Table: elastic constant C33 and Young's modulus of crystals of three elements

You'll find 17 crystals of three elements listed below together with their elastic constant C33 and Young's modulus, each calculated with SevenNet-l3i5 using SevenNet.

\begin{tabular}{lrr}
\hline
crystal & C33 (GPa) & Young's modulus (GPa) \\
\hline
KTlI2 (P-3m1) & 20.00 & 10.6 \\
BaSrAs (I4/mmm) & 71.58 & 29.4 \\
Sr5AlIn4 (P4/mmm) & 35.12 & 30.2 \\
InAgO (P4/mmm) & 117.13 & 33.1 \\
MgHgS2 (P-4m2) & 54.49 & 40.4 \\
MgHg2S3 (P3m1) & 75.22 & 40.5 \\
Cd4SeS3 (P3m1) & 81.84 & 41.4 \\
Zn3Te2Se (P6\_3mc) & 89.41 & 51.6 \\
Al5Sb3As2 (I-4m2) & 83.88 & 56.2 \\
Ge4SeS7 (R3m) & 95.68 & 61.4 \\
Al4CuRu (R-3m) & 145.35 & 61.9 \\
Ga7As5N2 (R3m) & 138.50 & 63.2 \\
Al2SnC2 (P-3m1) & 155.32 & 74.1 \\
Al2AsP (R-3m) & 141.79 & 100.7 \\
TiIn3O6 (R3) & 150.06 & 126.3 \\
TiNbO4 (P-42\_1m) & 361.13 & 208.2 \\
Zr4HfN5 (R-3m) & 362.41 & 315.7 \\
\hline
\end{tabular}

The Young's modulus is highest for Zr4HfN5, at 315.7 GPa, and lowest for KTlI2, at 10.6 GPa. If you compare two crystals, the one with the higher Young's modulus usually has the higher elastic constant C33 as well. Take Cd4SeS3 and InAgO, which do not fit: the Young's modulus of Cd4SeS3 is higher (41.4 GPa, against 33.1 GPa for InAgO), whilst its elastic constant C33 is lower (81.84 GPa, against 117.13 GPa).